A comparison of band gap and effective electron mass among crystals that contain aluminium

The table below lists the band gap and effective electron mass of 9 crystals that contain aluminium, all calculated with vdW-DF2 in SIESTA 5.4.2. Before these calculations, the structures were relaxed with a different method, PBEsol.

| crystal | band gap (eV) | electron mass (mₑ) |
|---|---|---|
| ScAlN2 (P3m1) | 0.667 | 0.43 |
| Sc4AlInN6 (Cm) | 1.058 | 0.50 |
| Al2Ga2InP5 (R3m) | 1.235 | 0.14 |
| Al2Ga2SnO8 (C2/m) | 2.721 | 0.33 |
| GaAlN2 (P3m1) | 2.965 | 0.25 |
| AlBiO3 (R3c) | 3.008 | 0.42 |
| ScAlIn2O6 (R3) | 3.018 | 0.35 |
| ScAl2N3 (P3m1) | 3.021 | 0.82 |
| AlGaO3 (C2/m) | 3.477 | 0.33 |

No clear relation between the effective electron mass and the band gap is apparent in this table.